# The formation energy, density, volume per atom and Fermi velocity of crystals of space group R-3m

Listed here are 11 crystals of space group R-3m with their formation energy, density, volume per atom and Fermi velocity, all calculated with PBEsol using Quantum ESPRESSO 7.5.

```
crystal  formation energy (eV/atom)  density (g/cm³)  volume per atom (Å³)  mean Fermi velocity (×10⁵ m/s)
NaHgF2                       -1.743             6.77                  16.0                             3.6
Sc2SeS                       -1.875             4.55                  18.3                             4.3
NiCu2Pt                      -0.017            12.93                  12.2                             4.3
Zr2SeN                       -1.591             7.29                  15.7                             4.8
MgGeP2                       -0.136             3.77                  17.5                             5.8
RhIr                         -0.018            17.78                  13.8                             6.1
AlNi                         -0.403             5.84                  12.2                             6.4
TaGaO2                       -1.751             9.22                  12.7                             6.9
CaGa2                        -0.221             4.21                  23.6                             7.1
HfTaC2                       -0.896            13.81                  11.5                             7.5
Cu3Pt                        -0.059            12.84                  12.5                             8.5
```

At 17.78 g/cm³, the density of RhIr is the highest in the table. The density of MgGeP2, at 3.77 g/cm³, is the lowest. The densities and volumes per atom broadly run in opposite directions: crystals with a higher density mostly show a smaller volume per atom. RhIr is an exception: its density is higher than that of AlNi (17.78 g/cm³ against 5.84 g/cm³), yet its volume per atom is larger (13.8 Å³ against 12.2 Å³). Density equals the mean atomic mass divided by the volume per atom. For RhIr the mean atomic mass is 147.6 u and for AlNi it is 42.8 u, and this outweighs the larger volume per atom of RhIr, making it the denser crystal.